### Calculated elastic constant C11, Young's modulus and volume per atom of crystals that contain iron

The table below lists elastic constant C11, Young's modulus and volume per atom for 13 crystals that contain iron. All values were calculated at the PET-OMat-S level with UPET 0.3.1.

```json
[
  {"crystal": "FePb2TeSe2", "structure": "P3m1", "C11 (GPa)": 65, "Young's modulus (GPa)": 50, "volume per atom (Å³)": 26.940},
  {"crystal": "CsFeNiAs2", "structure": "I-4m2", "C11 (GPa)": 73, "Young's modulus (GPa)": 55, "volume per atom (Å³)": 22.362},
  {"crystal": "Fe6CuSn4", "structure": "R-3m", "C11 (GPa)": 123, "Young's modulus (GPa)": 57, "volume per atom (Å³)": 15.820},
  {"crystal": "FeSe", "structure": "NiAs type", "C11 (GPa)": 133, "Young's modulus (GPa)": 55, "volume per atom (Å³)": 16.816},
  {"crystal": "MnFeSb", "structure": "P4/nmm", "C11 (GPa)": 147, "Young's modulus (GPa)": 94, "volume per atom (Å³)": 16.183},
  {"crystal": "FeNiSi4", "structure": "R-3m", "C11 (GPa)": 210, "Young's modulus (GPa)": 119, "volume per atom (Å³)": 13.064},
  {"crystal": "Fe4Rh", "structure": "R-3m", "C11 (GPa)": 253, "Young's modulus (GPa)": 185, "volume per atom (Å³)": 11.678},
  {"crystal": "Fe2CoPd5", "structure": "P4/mmm", "C11 (GPa)": 263, "Young's modulus (GPa)": 181, "volume per atom (Å³)": 14.105},
  {"crystal": "CrFeCN", "structure": "P3m1", "C11 (GPa)": 275, "Young's modulus (GPa)": 81, "volume per atom (Å³)": 9.518},
  {"crystal": "Mn3Fe3Si2", "structure": "P-6m2", "C11 (GPa)": 278, "Young's modulus (GPa)": 177, "volume per atom (Å³)": 11.255},
  {"crystal": "TiFe2Mo", "structure": "P4/mmm", "C11 (GPa)": 302, "Young's modulus (GPa)": 227, "volume per atom (Å³)": 12.879},
  {"crystal": "Fe2Co3Ni2Pt", "structure": "R3m", "C11 (GPa)": 346, "Young's modulus (GPa)": 225, "volume per atom (Å³)": 11.671},
  {"crystal": "FeRu3", "structure": "P6_3/mmc", "C11 (GPa)": 469, "Young's modulus (GPa)": 400, "volume per atom (Å³)": 12.926}
]
```

A higher Young's modulus mostly goes with a higher elastic constant C11 in this set. The tendency does not hold for FeNiSi4 compared with CrFeCN. With a higher Young's modulus (119 GPa, against 81 GPa for CrFeCN), FeNiSi4 has a lower elastic constant C11, 210 GPa against 275 GPa.

Another case: with Young's modulus values of 185 GPa for Fe4Rh and 177 GPa for Mn3Fe3Si2, Fe4Rh has the higher Young's modulus, while its elastic constant C11 of 253 GPa is lower than the value of 278 GPa found for Mn3Fe3Si2. Of the crystals listed, FeRu3 has the highest elastic constant C11, at 469 GPa, and FePb2TeSe2 the lowest, at 65 GPa.